### Volume per atom and formation energy for a set of crystals of space group Amm2

The following 14 crystals of space group Amm2 were calculated with LDA in SIESTA 5.4.2, and the table gives their volume per atom and formation energy. Mean atomic masses in the table are derived from the formulae, not from the calculations.

\begin{tabular}{lrrr}
\hline
crystal & volume per atom (Å³) & formation energy (eV/atom) & mean atomic mass (u) \\
\hline
In5Au3Sn3Sb & 25.0 & -0.0795 & 136.91 \\
In5Ag3Sn3Sb & 25.1 & 0.0401 & 114.63 \\
In5Cu3Sn3Sb & 22.7 & 0.0765 & 103.55 \\
Ca2Zr2Te3Se3 & 29.6 & -1.1905 & 88.23 \\
Ge7Sn & 25.6 & 0.1236 & 78.39 \\
TaAgS3 & 18.4 & -0.6802 & 77.00 \\
Ta2VCN2 & 10.7 & -1.2767 & 75.48 \\
Nb3Ag2TeS6 & 18.6 & -1.0661 & 67.87 \\
Ge2SeS & 20.4 & -0.3121 & 64.07 \\
TiTaAl4 & 15.2 & -0.3531 & 56.12 \\
Zn4SeS3 & 19.2 & -0.8686 & 54.58 \\
LiSn2B4 & 15.3 & 0.5652 & 41.09 \\
Ti3VSi8 & 13.4 & -0.6061 & 34.94 \\
MoPN3 & 13.1 & -0.8028 & 33.79 \\
\hline
\end{tabular}

Ca2Zr2Te3Se3 has the largest volume per atom in this set (29.6 Å³). The smallest value is that of Ta2VCN2 (10.7 Å³). In general, the volume per atom is larger where the mean atomic mass is higher. The relation is a tendency, not a rule. Ta2VCN2 and Zn4SeS3 do not follow this tendency. Ta2VCN2 has the higher mean atomic mass (75.48 u against 54.58 u), but its volume per atom (10.7 Å³) is smaller than that of Zn4SeS3 (19.2 Å³). One more exception is given by In5Au3Sn3Sb and Ca2Zr2Te3Se3. Although the mean atomic mass of In5Au3Sn3Sb is higher (136.91 u compared with 88.23 u), the volume per atom of In5Au3Sn3Sb is smaller (25.0 Å³ compared with 29.6 Å³). In the series In5Cu3Sn3Sb 22.7 Å³, In5Ag3Sn3Sb 25.1 Å³, In5Au3Sn3Sb 25.0 Å³, where one element changes down its group, the volume per atom does not change monotonically. LDA usually gives volumes slightly smaller than measured, and hence densities slightly too high.